This memo covers 14 crystals that contain cobalt. For each, shear modulus, transverse speed of sound and longitudinal speed of sound were calculated with MACE-MPA-0, using MACE.

```
crystal	shear modulus (GPa)	transverse speed of sound (km/s)	longitudinal speed of sound (km/s)
NbAl5Co4 (P4/mmm)	102.9	4.097	7.27
CoNi3B2 (C2)	102.2	3.554	6.87
CoNiRu2 (Pmmm)	132.1	3.517	6.42
TaCo8NiW2 (Pmm2)	137.3	3.301	5.87
Co3NiCu2 (Cm)	85.6	3.104	5.74
Co2C (Pnnm)	64.3	2.861	5.67
CoPtSi2 (Pmc2_1)	84.9	2.977	5.60
FeCo3Ni3Pt (P4mm)	97.6	3.030	5.58
Mn5Co3NiPt (P4mm)	82.7	2.996	5.56
Co6NiPt (Pmm2)	93.0	2.931	5.54
La2CoO4 (I4/mmm)	55.8	2.841	5.47
TaAlCoCu (P4mm)	79.4	2.785	5.29
CoPt (R-3m)	106.8	2.635	4.97
In2CoNi (P4/mmm)	47.2	2.253	4.47
```

The transverse speed of sound ranges from 2.253 km/s for In2CoNi to 4.097 km/s for NbAl5Co4. Crystals with a higher longitudinal speed of sound mostly have a higher transverse speed of sound as well. Co2C and Mn5Co3NiPt go against this. Co2C has the higher longitudinal speed of sound (5.67 km/s against 5.56 km/s), yet its transverse speed of sound is lower: 2.861 km/s against 2.996 km/s.